### Crystals of space group I4/mmm: computed mean nearest-neighbour distance, transverse speed of sound and density

The table lists mean nearest-neighbour distance, transverse speed of sound and density for 9 crystals of space group I4/mmm, calculated at the PBEsol level with the unnamed plane-wave code.

```
crystal,mean nearest-neighbour distance (Å),transverse speed of sound (km/s),density (g/cm³)
Ti2MoCN2,2.11,5.3,6.67
NbAl5Ni2,2.49,4.2,5.22
Y3InN4,2.39,4.1,6.51
TiCo2Si2,2.32,4.1,5.91
ThAl8Fe4,2.59,4.0,5.89
Nb2W2C3,2.13,3.8,11.88
VRh8,2.62,3.7,12.04
W3Ge4,2.64,3.4,13.35
Ni3PtSi4Ge4,2.39,2.3,7.21
```

The transverse speed of sound ranges from 2.3 km/s for Ni3PtSi4Ge4 to 5.3 km/s for Ti2MoCN2. As a rule, though not strictly, the transverse speed of sound falls as the density rises in this table. Ti2MoCN2 and ThAl8Fe4 go against this tendency: Ti2MoCN2 has the higher density (6.67 g/cm³ against 5.89 g/cm³), yet its transverse speed of sound is higher (5.3 km/s against 4.0 km/s).